The table lists the ionisation energy and electron affinity of 8 films with (10-10) faces that contain tin, calculated with PBEsol in the unnamed code.

| crystal | crystal structure | film | ionisation energy (eV) | electron affinity (eV) |
|---|---|---|---|---|
| GeSn(10-10) | P-3m1 | 3.7 Å, H-capped | 4.46 | 4.1 |
| PbSnS2(10-10) | R-3m | 8.3 Å | 4.57 | 4.2 |
| ZnSnF6(10-10) | R-3 | 6.0 Å | 8.65 | 6.1 |
| Ge3Sn(10-10) | P-3m1 | 14.4 Å, H-capped | 4.18 | 4.1 |
| SiSn(10-10) | wurtzite | 11.0 Å, H-capped | 4.43 | 3.7 |
| Sn3Te2S(10-10) | P-3m1 | 7.5 Å | 4.92 | 4.4 |
| Mg2SnS3(10-10) | P-3m1 | 16.4 Å | 3.94 | 3.2 |
| Sn3Te2Se(10-10) | P-3m1 | 15.1 Å | 4.28 | 4.2 |

Crystals with a higher ionisation energy mostly have a larger electron affinity as well. GeSn(10-10) does not follow this tendency: its ionisation energy is higher than that of Sn3Te2Se(10-10) (4.46 eV compared with 4.28 eV), yet its electron affinity is smaller (4.1 eV compared with 4.2 eV).